Crystals that contain bromine: maximum zone-centre phonon frequency without LO shift, formation energy and band gap

Calculated values of maximum zone-centre phonon frequency without LO shift, formation energy and band gap for 11 crystals that contain bromine follow. Method: PBE+D3(BJ), program: GPAW. PBE+D3(BJ) usually gives band gaps that are smaller than measured.

| crystal | max. phonon at Γ, no LO shift (cm⁻¹) | formation energy (eV/atom) | band gap (eV) |
|---|---|---|---|
| MgZnBr4 (C2/m) | 281.68 | -1.38 | 3.35 |
| Ti2BrN2Cl (Pmm2) | 650.47 | -1.55 | 0.60 |
| TaGaAs2Br2 (Pm) | 266.75 | -0.40 | 0.36 |
| AgSbBr4 (P2/m) | 184.66 | -0.69 | 1.35 |
| In2BrClO2 (Pmm2) | 606.56 | -1.43 | 2.12 |
| TiPBr (P3m1) | 389.97 | -0.90 | 1.11 |
| SrPbAsBr (Pmm2) | 180.53 | -0.82 | 0.31 |
| ZnGeBr6 (R3) | 237.22 | -0.82 | 1.33 |
| VSbBr8 (P2) | 295.38 | -0.86 | 0.24 |
| CdHgI2Br2 (P-4m2) | 168.94 | -0.76 | 1.27 |
| NbBiBr8 (C2/m) | 277.26 | -0.97 | 0.39 |

As a rule, the entries with higher maximum zone-centre phonon frequencies without LO shift show lower formation energies. Compare TaGaAs2Br2 with SrPbAsBr: maximum zone-centre phonon frequency without LO shift 266.75 cm⁻¹ and 180.53 cm⁻¹, formation energy -0.40 eV/atom and -0.82 eV/atom. Here the higher maximum zone-centre phonon frequency without LO shift comes with the higher formation energy. Of all entries, TaGaAs2Br2 reaches the highest formation energy (-0.40 eV/atom), while Ti2BrN2Cl has the lowest (-1.55 eV/atom).